The table below lists the work function, density of states near the Fermi level and net spin moment per atom of 12 films with (001) faces that contain ruthenium. All values were calculated with PBEsol in VASP.

| crystal | crystal structure | film | work function (eV) | DOS within 0.2 eV of the Fermi level (states/eV per atom) | net moment per atom (μB) |
|---|---|---|---|---|---|
| CoCuRu(001) | – | 11 Å, Ru at the surface | 5.34 | 1.0 | 0.03 |
| TiAl2Ru2(001) | – | 14 Å, Ti at the surface | 3.70 | 0.6 | 0.06 |
| Nb2Ru3O10(001) | – | 8 Å, Nb at the surface | 5.24 | 0.4 | 0.11 |
| Ti2Ru3O10(001) | – | 8 Å, Ti at the surface | 4.71 | 0.5 | 0.16 |
| AlCo3Ru2(001) | – | 12 Å, Al at the surface | 4.72 | 1.3 | 0.29 |
| Ni2Cu2Ru(001) | C2/m | 12.2 Å | 4.57 | 1.2 | 0.30 |
| AlNiRu(001) | Cmcm | 3.8 Å | 4.71 | 1.2 | 0.32 |
| Ni4Pt3Ru2(001) | – | 12 Å, Ru at the surface | 4.75 | 1.7 | 0.37 |
| CoNiRu(001) | P2_1/m | 12.3 Å | 5.36 | 1.7 | 0.58 |
| MnCo3Ru2(001) | – | 12 Å, Mn at the surface | 4.72 | 1.4 | 0.76 |
| Co3Ru2(001) | – | 9 Å, Ru at the surface | 5.22 | 1.4 | 0.86 |
| FeCoRu(001) | – | 12 Å, Ru at the surface | 5.45 | 1.4 | 1.43 |

- The largest net spin moment per atom in the table was found for FeCoRu(001) (1.43 μB), the smallest for CoCuRu(001) (0.03 μB).
- A tendency was apparent for the density of states near the Fermi level to be higher in crystals whose net spin moment per atom was larger.
- This did not hold for Co3Ru2(001) and Ni4Pt3Ru2(001). The net spin moment per atom of Co3Ru2(001), 0.86 μB, exceeded that of Ni4Pt3Ru2(001), 0.37 μB, but the density of states near the Fermi level of Co3Ru2(001) was lower, at 1.4 states/eV per atom against 1.7 states/eV per atom.
- Separating the 6 crystals that contain cobalt from the others gave a mean net spin moment per atom of 0.66 μB for the former and 0.22 μB for the latter.